### Crystals that contain scandium: Debye temperature, linear thermal expansion coefficient at 300 K, formation energy and volume per atom

Below you will find 8 crystals that contain scandium, each with its Debye temperature, linear thermal expansion coefficient at 300 K, formation energy and volume per atom as calculated in VASP with PBEsol.

```
crystal,structure,elastic Debye temperature (K),linear thermal expansion at 300 K (×10⁻⁶/K),formation energy (eV/atom),volume per atom (Å³)
Na3Sc2InS6,C2/m,388.6,17.1,-1.47,20.1
ScAg4,I4/m,282.9,15.2,-0.23,17.2
Sc3AuRh2,P-3m1,281.6,11.0,-0.88,17.2
Sc7Ti,P-6m2,384.8,8.6,0.04,22.6
Sc6InSnC2,Fm-3m,534.0,8.0,-0.81,18.1
ScCo2Si2,I4/mmm,586.9,8.0,-0.86,13.3
ScHf3B8,P6/mmm,790.1,4.8,-1.06,9.7
ScNbO4,P2/c,543.1,3.8,-3.20,11.5
```

The linear thermal expansion coefficient at 300 K is largest for Na3Sc2InS6 (17.1 ×10⁻⁶/K) and smallest for ScNbO4 (3.8 ×10⁻⁶/K). On the whole, the Debye temperature goes down as the linear thermal expansion coefficient at 300 K goes up: where the linear thermal expansion coefficient at 300 K is larger, the Debye temperature is mostly lower. Compare Na3Sc2InS6 with Sc3AuRh2: the linear thermal expansion coefficient at 300 K is 17.1 ×10⁻⁶/K for Na3Sc2InS6 and 11.0 ×10⁻⁶/K for Sc3AuRh2, so Na3Sc2InS6 has the larger linear thermal expansion coefficient at 300 K. Even so, its Debye temperature of 388.6 K is higher than the 281.6 K of Sc3AuRh2.